# Calculated elastic constant C13, elastic constant C12, density and elastic constant C33 for crystals of space group P6_3/mcm

The data set contains 9 crystals of space group P6_3/mcm. For each, the elastic constant C13, elastic constant C12, density and elastic constant C33 were calculated with PET-OMat-S, using UPET.

| crystal | C13 (GPa) | C12 (GPa) | density (g/cm³) | C33 (GPa) |
|---|---|---|---|---|
| W5Ge3 | 144 | 197.6 | 15.08 | 361 |
| Ti2Nb3Ge3 | 59 | 197.2 | 7.49 | 321 |
| Ti2V3Ge3 | 54 | 118.2 | 6.44 | 260 |
| Mn5Sn3 | 28 | 48.1 | 7.62 | 126 |
| Ta5C6 | 167 | 127.6 | 12.32 | 422 |
| Zr3Ti2Ge3 | 42 | 112.1 | 6.67 | 233 |
| Nb5C6 | 169 | 121.2 | 6.65 | 369 |
| La5Sn3 | 28 | 33.2 | 6.36 | 50 |
| Zr3W2Si3 | 65 | 132.1 | 8.81 | 384 |

The density and the elastic constant C12 broadly increase together: where the density is higher, the elastic constant C12 is usually higher. The tendency does not hold for Mn5Sn3 and Nb5C6. Although the density of Mn5Sn3 is higher (7.62 g/cm³ compared with 6.65 g/cm³), its elastic constant C12, 48.1 GPa, is lower than that of Nb5C6, 121.2 GPa.

Another exception is found for Ta5C6 and Ti2Nb3Ge3. Of the two, Ta5C6 has the higher density, at 12.32 g/cm³ against 7.49 g/cm³, while its elastic constant C12 (127.6 GPa) is lower than that of Ti2Nb3Ge3 (197.2 GPa). For the 3 crystals that contain titanium, the density averages 6.87 g/cm³. The other crystals average 9.47 g/cm³.